## Films that contain silicon and their electron affinity, minimum direct gap and ionisation energy

The table lists the electron affinity, minimum direct gap and ionisation energy of 19 films that contain silicon. All values were calculated with PBE0@PBE in GPAW 26.7.0. The crystal structures were relaxed beforehand with a different method, r2SCAN.

```
crystal         crystal structure              film  electron affinity (eV)  minimum direct gap (eV)  ionisation energy (eV)
ZrSiC2(10-10)              P6_3mc             8.5 Å                     2.4                    1.413                    3.75
Si2Ge3Sn(010)                Imm2  12.1 Å, H-capped                     2.9                    1.889                    4.82
Si2Sn(100)                  I-4m2   8.2 Å, H-capped                     3.0                    2.107                    5.15
HfSiC2(11-20)                 R3m             8.3 Å                     2.4                    2.263                    4.54
SiGe5(010)                   Imm2   6.1 Å, H-capped                     2.6                    2.778                    5.34
SiGe(110)             zinc blende   5.9 Å, H-capped                     2.6                    2.818                    5.38
Si5Ge(100)                   Imm2   3.9 Å, H-capped                     2.3                    3.574                    5.84
SiC(110)              zinc blende   9.2 Å, H-capped                     2.4                    3.619                    6.04
Al2SiGeO7(010)                 Cm             3.9 Å                     3.7                    3.764                    7.45
SnSiO4(010)              P2_12_12             9.8 Å                     4.4                    4.474                    8.81
Si3Sn(110)                   C2/m   3.9 Å, H-capped                     2.2                    4.905                    6.54
LiSi2N3(110)               Cmc2_1             4.6 Å                     1.2                    5.484                    6.45
ZnSi2SnO6(001)               C2/c             5.1 Å                     2.0                    6.005                    7.94
Li2SiO3(110)               Cmc2_1             4.7 Å                     1.1                    6.178                    7.31
HfSiO4(110)              I4_1/amd             4.6 Å                     2.9                    6.554                    9.48
ZrSiO4(110)              I4_1/amd             4.7 Å                     2.7                    6.671                    9.39
SiGeO4(110)                C222_1             5.0 Å                     3.1                    7.167                   10.15
Al2Si2O7(001)                C2/c            13.2 Å                     1.1                    7.187                    8.32
SiO2(100)                  C222_1             4.3 Å                     1.9                    8.229                   10.13
```

Crystals with a higher ionisation energy mostly have a larger minimum direct gap. SnSiO4(010) is an exception. Its ionisation energy is higher than that of Li2SiO3(110) (8.81 eV against 7.31 eV). But its minimum direct gap is smaller: 4.474 eV against 6.178 eV.